### Worked example: shear modulus and mean nearest-neighbour distance of crystals that contain nitrogen

Using MACE 0.3.16 at the MACE-MPA-0+D3(BJ) level, we computed the shear modulus and mean nearest-neighbour distance of 9 crystals that contain nitrogen. The table collects these results.

```json
[
  {"crystal": "YSc9Ga2N12 (C2/m)", "shear modulus (GPa)": 139.12, "mean nearest-neighbour distance (Å)": 2.19},
  {"crystal": "YScAlN3 (P3m1)", "shear modulus (GPa)": 121.66, "mean nearest-neighbour distance (Å)": 2.20},
  {"crystal": "Y5Sc3In4N12 (I-4m2)", "shear modulus (GPa)": 118.36, "mean nearest-neighbour distance (Å)": 2.30},
  {"crystal": "Al2GaInN4 (P-4m2)", "shear modulus (GPa)": 90.95, "mean nearest-neighbour distance (Å)": 1.94},
  {"crystal": "B6As5N (P31m)", "shear modulus (GPa)": 83.61, "mean nearest-neighbour distance (Å)": 1.88},
  {"crystal": "Zr5SiN8 (R-3m)", "shear modulus (GPa)": 64.83, "mean nearest-neighbour distance (Å)": 2.03},
  {"crystal": "B6PN5 (P-6m2)", "shear modulus (GPa)": 61.27, "mean nearest-neighbour distance (Å)": 1.53},
  {"crystal": "AlGaB2N4 (P-6m2)", "shear modulus (GPa)": 45.61, "mean nearest-neighbour distance (Å)": 1.66},
  {"crystal": "Ga4N3Cl3 (Cm)", "shear modulus (GPa)": 17.16, "mean nearest-neighbour distance (Å)": 1.96}
]
```

Compare the mean nearest-neighbour distance with the shear modulus: where one is larger, the other is usually higher too. Y5Sc3In4N12 and YSc9Ga2N12 go against this. The mean nearest-neighbour distance is larger for Y5Sc3In4N12 (2.30 Å) than for YSc9Ga2N12 (2.19 Å), whereas the shear modulus of Y5Sc3In4N12, 118.36 GPa, is lower than that of YSc9Ga2N12, 139.12 GPa. Another case that goes against the trend involves Zr5SiN8 and Al2GaInN4. Although the mean nearest-neighbour distance of Zr5SiN8 (2.03 Å) is larger than that of Al2GaInN4 (1.94 Å), the shear modulus of Zr5SiN8 (64.83 GPa) is lower than that of Al2GaInN4 (90.95 GPa). Although Al2GaInN4 and Ga4N3Cl3 agree closely in mean nearest-neighbour distance (1.94 Å and 1.96 Å), the shear modulus of Al2GaInN4 is 90.95 GPa and that of Ga4N3Cl3 is 17.16 GPa.